# Crystals that contain selenium: maximum zone-centre phonon frequency without LO shift, minimum optical phonon frequency and mean nearest-neighbour distance

For 8 crystals that contain selenium, the table gives maximum zone-centre phonon frequency without LO shift, minimum optical phonon frequency and mean nearest-neighbour distance as calculated with PET-MAD-S 1.6 in UPET.

```
crystal              max. phonon at Γ, no LO shift (cm⁻¹)  min. optical phonon at Γ (cm⁻¹)  mean nearest-neighbour distance (Å)
Cu2SeS (P3m1)                                      317.41                               48                               2.2700
W4BSe (I-4m2)                                      523.21                             -109                               2.3871
Zn3Cd3SeS5 (Pmm2)                                  282.36                             -119                               2.5698
InAgSe2 (I-42d)                                    202.53                               13                               2.6197
ZrSe2 (P4_2/nmc)                                   246.56                              -48                               2.6478
Zn3Cd4Te6Se (R3m)                                  195.45                               18                               2.6888
Hg2TeSe (P3m1)                                     162.47                               19                               2.7251
GeSb2Te2Se2 (I-4m2)                                134.66                             -120                               2.9047
```

At 48 cm⁻¹, the minimum optical phonon frequency of Cu2SeS is the highest in the table. At -120 cm⁻¹, that of GeSb2Te2Se2 is the lowest. Sorting by mean nearest-neighbour distance leaves the minimum optical phonon frequency without any clear pattern.

Negative entries in the table denote imaginary frequencies. Where one appears, the structure is not stable in this form.